## Calculated maximum atomic spin moment and maximum gap near the Fermi level for point defects in crystals that contain arsenic

Here we have 6 point defects in crystals that contain arsenic, and for each of them the maximum atomic spin moment and maximum gap near the Fermi level as calculated with TPSS. The calculations were run in VASP. Before these calculations, the structures had been relaxed with a different method, r2SCAN.

| crystal | crystal structure | defect | max. spin moment of an atom (μB) | max. gap near the Fermi level (eV) |
|---|---|---|---|---|
| K2AgAs | Cmcm | 12.5% Sn | 0.337 | 0.632 |
| MgSiAs2 | I-42d | Ge-doped, cell of 32 atoms | 0.276 | 0.633 |
| Al5As2P3 | I-4m2 | As vacancy, cell of 49 atoms | 0.042 | 0.685 |
| Al4SbAs2P | P3m1 | Al vacancy (next to 4 As), cell of 31 atoms | 0.232 | 0.719 |
| AlAs | wurtzite | As vacancy, cell of 47 atoms | 0.133 | 1.023 |
| Al4As3P | P-43m | P vacancy, cell of 31 atoms | 0.041 | 1.301 |

The maximum atomic spin moment and the maximum gap near the Fermi level tend to run against each other. Where the maximum atomic spin moment is larger, the maximum gap near the Fermi level is mostly smaller. One exception is the Al vacancy in Al4SbAs2P compared with the As vacancy in Al5As2P3. Although the maximum atomic spin moment of the Al vacancy in Al4SbAs2P is larger, at 0.232 μB against 0.042 μB, its maximum gap near the Fermi level of 0.719 eV is larger than the 0.685 eV of the As vacancy in Al5As2P3.